## Bulk modulus, volume per atom and transverse speed of sound of crystals that contain beryllium

I calculated the bulk modulus, volume per atom and transverse speed of sound of 15 crystals that contain beryllium with PET-OMAD-S, using UPET 0.3.1, and the table lists the results. I did not calculate the mean atomic mass: it follows from the formula alone. Calculations of this kind do not show whether all of these crystals can be made, and some of them exist only on paper.

| crystal | bulk modulus (GPa) | volume per atom (Å³) | transverse speed of sound (km/s) | mean atomic mass (u) |
|---|---|---|---|---|
| BeHg3SeS3 (R3m) | 59 | 23.067 | 1.440 | 98.24 |
| Zr5Be (R32) | 92 | 20.289 | 1.981 | 77.52 |
| Zn2BeCu3 (P-3m1) | 131 | 11.481 | 2.085 | 55.07 |
| BeAg2SiS4 (P1) | 72 | 18.621 | 2.321 | 47.63 |
| BeCdSeS (P3m1) | 63 | 20.617 | 2.342 | 58.11 |
| HfBe (CsCl type) | 128 | 14.796 | 2.695 | 93.75 |
| ZnBe2Cu3 (P-3m1) | 135 | 10.522 | 2.735 | 45.67 |
| Be2TeSe (P-4m2) | 67 | 19.438 | 2.976 | 56.15 |
| Be2AlRh3 (P-3m1) | 198 | 11.409 | 3.391 | 58.96 |
| BeSe (zinc blende) | 76 | 16.888 | 3.442 | 43.99 |
| Be2GeSnP4 (I-4) | 80 | 18.390 | 3.646 | 41.66 |
| MgBeS4 (P2_1/c) | 77 | 15.979 | 4.208 | 26.93 |
| Be5Pt (F-43m) | 166 | 8.748 | 4.342 | 40.02 |
| ZrBe5 (P6/mmm) | 113 | 10.245 | 5.156 | 22.71 |
| MgBe7 (P-6m2) | 94 | 9.601 | 6.441 | 10.92 |

Where one crystal has a higher mean atomic mass than another, its transverse speed of sound is usually lower. The tendency does not hold for Be2AlRh3 and BeAg2SiS4: with 58.96 u the mean atomic mass of Be2AlRh3 is higher than the 47.63 u of BeAg2SiS4, while the transverse speed of sound of Be2AlRh3, 3.391 km/s, is higher than that of BeAg2SiS4, 2.321 km/s.